## Progress table: substitution energy and change in volume per atom of point defects in crystals that contain silicon

This report covers 11 point defects in crystals that contain silicon. For each of them I calculated the substitution energy and change in volume per atom with HSE06 in the unnamed code, and the table gives the values.

| crystal | crystal structure | defect | substitution energy (eV) | change in volume (%) |
|---|---|---|---|---|
| WSi2 | I4/mmm | Zn-doped, cell of 48 atoms | 1.174 | 0.3 |
| Mg2Si | antifluorite | Sn-doped, cell of 48 atoms | 0.019 | 1.3 |
| SiC | zinc blende | Mg-doped, cell of 54 atoms | 4.984 | 1.3 |
| Ni3Si | Cu3Au type | Sb-doped, cell of 32 atoms | 1.141 | 2.5 |
| Sc5Si3 | P6_3/mcm | Zr-doped, cell of 48 atoms | 0.099 | 0.0 |
| Ta5Si3 | I4/mcm | Al-doped, cell of 32 atoms | 0.601 | 0.6 |
| Zr3SiGe2N8 | Imm2 | Nb-doped, cell of 28 atoms | 1.396 | −0.8 |
| WMoSi2Ge2 | Amm2 | Zr-doped, cell of 36 atoms | 0.063 | 1.6 |
| CoSi2 | fluorite | Re-doped, cell of 24 atoms | 0.805 | 1.4 |
| NiSi2 | fluorite | Zn-doped, cell of 24 atoms | 3.456 | 3.9 |
| TaSi4C5 | P3m1 | Bi-doped, cell of 40 atoms | 4.632 | 1.6 |

Knowing the change in volume per atom of a crystal here tells me little about its substitution energy. Among these results, Nb-doped Zr3SiGe2N8 has the smallest change in volume per atom (−0.8 %) and Zn-doped NiSi2 the largest change in volume per atom (3.9 %).

For the defects, which are neutral, I give energies for atoms exchanged with the pure elements.